### Calculated elastic constant C44 and volume per atom for crystals of space group I-4m2

Here we look at 15 crystals of space group I-4m2. For each one, the table gives the elastic constant C44 and volume per atom, calculated with PET-OMat-S using UPET 0.3.1.

```
crystal    C44 (GPa)  volume per atom (Å³)
Fe2CoNi           88                 11.29
Si4PbC5          162                 11.84
CdCu2O3           30                 12.68
Ti2NiSi           44                 14.05
NbAl2Co           38                 14.64
NbAl2Ru           58                 15.37
CaCoNiAs2         47                 16.61
LaCoPtSi2         91                 17.32
RbFeNiAs2         24                 21.07
Ta2Ge2SnC         27                 21.89
GePb3C2           35                 23.64
Cd3SeS2           24                 27.36
Mg5TeSe4          20                 28.37
Ga2InSb3          30                 32.14
Mg2HgTe3          16                 35.27
```

As a rule, crystals with a higher elastic constant C44 have a smaller volume per atom, though the rule does not hold in every case. One exception is given by LaCoPtSi2 and CdCu2O3, with values of elastic constant C44 of 91 GPa and 30 GPa and values of volume per atom of 17.32 Å³ and 12.68 Å³. Here the crystal with the higher elastic constant C44, LaCoPtSi2, has the larger volume per atom. These results say nothing about whether each crystal can be made in practice. A few of them exist only on paper.